For 6 crystals of space group I-4m2 I computed c-axis lattice thermal conductivity at 300 K, maximum zone-centre phonon frequency without LO shift and volume per atom at the PBEsol level in VASP. The table gives the values.

| crystal | c-axis lattice thermal conductivity at 300 K (W/(m K)) | max. phonon at Γ, no LO shift (cm⁻¹) | volume per atom (Å³) |
|---|---|---|---|
| MgZn2Te3 | 7.53 | 285.5 | 29.70 |
| Mg2Zn2CdSe5 | 4.31 | 330.6 | 24.99 |
| MgZn2Se2S | 7.82 | 339.5 | 22.45 |
| AlGa2In2As5 | 10.98 | 358.8 | 24.87 |
| Ga3AsP2 | 29.31 | 362.5 | 20.90 |
| B3SbP2 | 79.01 | 745.2 | 13.48 |

The maximum zone-centre phonon frequency without LO shift and the volume per atom tend to move in opposite directions: a higher maximum zone-centre phonon frequency without LO shift usually comes with a smaller volume per atom. AlGa2In2As5 and MgZn2Se2S are an exception. AlGa2In2As5 has the higher maximum zone-centre phonon frequency without LO shift (358.8 cm⁻¹ against 339.5 cm⁻¹). Yet its volume per atom is larger, at 24.87 Å³ against 22.45 Å³. The largest value of volume per atom in this set, 29.70 Å³, is that of MgZn2Te3. The smallest, 13.48 Å³, is that of B3SbP2.